# Calculated change in volume per atom and substitution energy for nickel-doped crystals

The numbers below are calculated, not measured: change in volume per atom and substitution energy for 7 nickel-doped crystals, obtained with PET-OMat-S in UPET.

| crystal | crystal structure | defect | change in volume (%) | substitution energy (eV) |
|---|---|---|---|---|
| PdIrGe | P4/nmm | Ni-doped, cell of 24 atoms | -1.6 | -0.594 |
| V3Au | Pm-3n | Ni-doped, cell of 32 atoms | -1.6 | -0.332 |
| Al6CuAg | Pmmm | Ni-doped, cell of 32 atoms | -0.6 | -0.621 |
| Ir | hcp | Ni-doped, cell of 36 atoms | -0.5 | -0.055 |
| AlCuS2 | I-42d | Ni-doped, cell of 32 atoms | -0.5 | 0.716 |
| CaSi2 | R-3m | Ni-doped, −1.2% biaxial strain in the (0001) plane, cell of 48 atoms | -0.4 | 1.114 |
| ZrSi2 | Fddd | Ni-doped, cell of 36 atoms | -0.3 | 1.009 |

There is a general tendency for the change in volume per atom to be larger when the substitution energy is higher, but it is a tendency, not a strict rule. For Ni-doped V3Au and Ni-doped Al6CuAg, the substitution energy is -0.332 eV and -0.621 eV, and the change in volume per atom is -1.6 % and -0.6 %. Here the crystal with the higher substitution energy has the smaller change in volume per atom, against the tendency.